# Cadmium-doped crystals and their calculated distance to the site's neighbours and change in volume per atom

Listed here are 12 cadmium-doped crystals together with their distance to the site's neighbours and change in volume per atom, which were computed with PBEsol using GPAW 26.7.0.

```
crystal       crystal structure                      defect  mean distance to neighbours (Å)  change in volume (%)
AlRh3                  P6_3/mmc  Cd-doped, cell of 24 atoms                           2.7344                   1.4
Al3InAs4                 I4/mmm  Cd-doped, cell of 32 atoms                           2.7593                   0.9
Ga6SbAs5                   P3m1  Cd-doped, cell of 36 atoms                           2.5800                   0.4
Al2GaInS6                    R3  Cd-doped, cell of 30 atoms                           2.6306                   2.4
CaAgP                     P-62m  Cd-doped, cell of 27 atoms                           3.0303                   1.1
Zn                          hcp  Cd-doped, cell of 36 atoms                           2.7666                  -1.6
In3Ag3Hg2Te8                P-4  Cd-doped, cell of 32 atoms                           2.7970                  -0.1
AlGa2As3                   P3m1  Cd-doped, cell of 36 atoms                           2.5735                   0.9
InAs                zinc blende  Cd-doped, cell of 32 atoms                           2.6108                  -0.3
Li8AlGa3Rh4               P-43m  Cd-doped, cell of 32 atoms                           2.6774                   1.8
Al5GaAs6                   P3m1  Cd-doped, cell of 48 atoms                           2.5775                   0.6
Zr3Ga2                   P4/mbm  Cd-doped, cell of 30 atoms                           2.9037                   1.1
```

The distance to the site's neighbours ranges from 2.5735 Å for Cd-doped AlGa2As3 up to 3.0303 Å for Cd-doped CaAgP. Within this set, knowing the distance to the site's neighbours of a crystal says little about its change in volume per atom.